## Films with (11-20) faces, calculated electron affinity, ionisation energy and minimum direct gap

The table below holds electron affinity, ionisation energy and minimum direct gap for 10 films with (11-20) faces. All values were calculated with SCAN using GPAW. Before the runs, all structures had been relaxed with r2SCAN.

```
crystal,crystal structure,film,electron affinity (eV),ionisation energy (eV),minimum direct gap (eV)
AlGeP(11-20),P3m1,9.8 Å,4.7,5.256,0.63
GeC5(11-20),P3m1,8.3 Å,4.4,5.058,0.98
Al2GaAs3(11-20),P3m1,10.1 Å,4.4,5.443,1.38
AlGaBAs3(11-20),P3m1,9.6 Å,4.4,5.216,1.09
HgCdTe2(11-20),P3m1,11.5 Å,4.3,5.313,1.06
Al2GaAsP2(11-20),P3m1,7.8 Å,4.2,5.768,1.77
Al3AsPN(11-20),P3m1,7.3 Å,3.8,5.509,1.69
CdHgTeS(11-20),P3m1,4.4 Å,3.8,5.780,2.02
Cd2PCl(11-20),P3m1,4.3 Å,3.7,5.851,2.57
Si5Sn(11-20),P3m1,"7.9 Å, H-capped",3.5,4.874,1.42
```

Range of ionisation energy: from 4.874 eV for Si5Sn(11-20) to 5.851 eV for Cd2PCl(11-20). Where the minimum direct gap is larger, the ionisation energy is mostly higher too. Counterexample: minimum direct gap of Si5Sn(11-20) is larger than that of AlGeP(11-20) (1.42 eV, 0.63 eV), yet the ionisation energy of Si5Sn(11-20) is lower (4.874 eV, 5.256 eV). Mean ionisation energy: 5.648 eV for the 3 crystals that contain cadmium, 5.303 eV for the others.